# Calculated density, maximum zone-centre phonon frequency without LO shift and volume per atom of crystals of space group I4/mmm that contain gold

Below are 18 crystals of space group I4/mmm that contain gold with their density, maximum zone-centre phonon frequency without LO shift and volume per atom, all calculated with PET-OMat-S using UPET.

```
crystal	density (g/cm³)	max. phonon at Γ, no LO shift (cm⁻¹)	volume per atom (Å³)
InAu4Sn2Sb	10.979	112.58	23.86
BaAu2S2	8.617	212.18	22.95
Na3AuCl4	3.728	194.39	22.70
Ag3AuCl4	6.184	173.68	22.23
Zr2Au	9.873	199.23	21.27
YAu2	12.603	158.39	21.21
Hf2Au	14.919	162.77	20.55
Au3Sn	15.045	110.29	19.58
Li3AuCl4	3.904	234.12	19.12
ScAu2	12.989	206.83	18.70
HfAu2	16.971	140.41	18.67
Cu3AuCl4	6.003	235.72	18.31
YAl8Au4	7.810	400.62	17.87
NiAuSn	11.603	188.68	17.86
InCuAu2	13.646	148.62	17.41
MnAu2	14.718	170.39	16.88
Au5Pd3	16.047	173.74	16.87
AlAu2	13.927	182.24	16.73
```

The density ranges from 3.728 g/cm³ for Na3AuCl4 to 16.971 g/cm³ for HfAu2. As a tendency, the maximum zone-centre phonon frequency without LO shift is lower where the density is higher.

An exception: Au5Pd3 has a higher density than InAu4Sn2Sb (16.047 g/cm³ against 10.979 g/cm³), and still its maximum zone-centre phonon frequency without LO shift of 173.74 cm⁻¹ is higher than that of InAu4Sn2Sb, 112.58 cm⁻¹. The tendency fails for ScAu2 and Ag3AuCl4 too. With 12.989 g/cm³ against 6.184 g/cm³, the density of ScAu2 is higher, yet its maximum zone-centre phonon frequency without LO shift, 206.83 cm⁻¹, is higher than the 173.68 cm⁻¹ found for Ag3AuCl4.